The table lists mean nearest-neighbour distances for 8 crystals that contain oxygen, calculated with SevenNet-0 in SevenNet. The mean atomic mass requires no calculation, only the formula.

| crystal | structure | mean atomic mass (u) | mean nearest-neighbour distance (Å) |
|---|---|---|---|
| Sr2MnO4 | I4/mmm | 42 | 2.1044 |
| Ba2CoNiO5 | P4/mmm | 52 | 2.0773 |
| TiO | P-62m | 32 | 2.0235 |
| Fe2CoO4 | spinel | 34 | 2.0213 |
| TiZnO3 | R-3c | 32 | 1.9598 |
| MgNb2O6 | Pbcn | 34 | 1.9189 |
| TiGeO4 | I4_1/a | 31 | 1.8305 |
| Si3GeO8 | R3m | 24 | 1.6210 |

On the whole, the mean nearest-neighbour distance is larger where the mean atomic mass is higher. Compared with TiO, MgNb2O6 has the higher mean atomic mass (34 u against 32 u), yet its mean nearest-neighbour distance of 1.9189 Å is smaller than the 2.0235 Å of TiO. Of all entries, Sr2MnO4 has the largest mean nearest-neighbour distance and Si3GeO8 the smallest mean nearest-neighbour distance, at 2.1044 Å and 1.6210 Å.